# Outward shift of the neighbours and maximum shift of a host atom of point defects in crystals that contain phosphorus

Here are 20 point defects in crystals that contain phosphorus. The outward shift of the neighbours and maximum shift of a host atom in each row come from PBEsol calculations run in VASP.

| crystal | crystal structure | defect | mean outward shift of neighbours (Å) | max. shift of a host atom (Å) |
|---|---|---|---|---|
| AlGaSbP | P3m1 | P vacancy, cell of 35 atoms | -0.52 | 1.843 |
| Al5GaSb4P2 | Cm | Sb vacancy (site 2 of 4), cell of 35 atoms | -0.44 | 0.897 |
| Ga7SbAs2P4 | Cm | Ga vacancy (next to 1 As, 1 P and 2 Sb), cell of 27 atoms | -0.36 | 0.636 |
| Ga5As2P3 | R3m | As vacancy (site 2 of 2), cell of 29 atoms | -0.30 | 0.444 |
| Al4Sb2AsP | Cm | Sb vacancy (site 2 of 2), cell of 31 atoms | -0.27 | 0.893 |
| In5AsP4 | Cm | P vacancy (site 2 of 4), cell of 29 atoms | -0.25 | 0.699 |
| Al5As3P2 | Cm | Al vacancy (site 2 of 5), cell of 29 atoms | -0.19 | 0.291 |
| AlGa5As2P4 | P3m1 | Ga vacancy (site 2 of 5), cell of 35 atoms | -0.19 | 0.239 |
| GaAlP2 | R3m | Al vacancy, cell of 27 atoms | -0.17 | 0.191 |
| InBP2 | R3m | B-on-P antisite (4-fold site), cell of 28 atoms | -0.15 | 0.258 |
| Ga2AsP | R3m | P vacancy (site 2 of 2), cell of 31 atoms | -0.10 | 0.351 |
| Cu6AsP | P4/mmm | Cu vacancy (next to 8 Cu and 4 P), cell of 31 atoms | -0.06 | 0.100 |
| AlP | wurtzite | P-on-Al antisite, cell of 36 atoms | 0.00 | 0.075 |
| Ga6Sb3AsP2 | P3m1 | Ga-on-P antisite (site 1 of 2), cell of 36 atoms | 0.02 | 0.070 |
| BaGaCuP2 | I-4m2 | Cu vacancy, cell of 24 atoms | 0.04 | 0.101 |
| Al2SbP | R3m | P-on-Al antisite (next to 1 P and 3 Sb), cell of 28 atoms | 0.05 | 0.237 |
| In2AsP | P3m1 | As-on-P antisite, cell of 36 atoms | 0.06 | 0.075 |
| AlGa5As4P2 | Pm | Al-on-P antisite (next to 1 Al and 3 Ga), cell of 24 atoms | 0.11 | 0.127 |
| Al3InPN3 | Cm | In-on-Al antisite (site 1 of 3), cell of 24 atoms | 0.12 | 0.260 |
| In4Sb2AsP | P3m1 | Sb-on-P antisite, −0.75% biaxial strain in the (0001) plane, cell of 32 atoms | 0.18 | 0.276 |

Crystals with a larger maximum shift of a host atom mostly have a smaller outward shift of the neighbours. The Sb-on-P antisite in In4Sb2AsP and the Cu vacancy in Cu6AsP go against this. The Sb-on-P antisite in In4Sb2AsP has the larger maximum shift of a host atom, 0.276 Å to 0.100 Å, while its outward shift of the neighbours of 0.18 Å is larger than the -0.06 Å of the Cu vacancy in Cu6AsP. The outward shift of the neighbours ranges from -0.52 Å for the P vacancy in AlGaSbP up to 0.18 Å for the Sb-on-P antisite in In4Sb2AsP.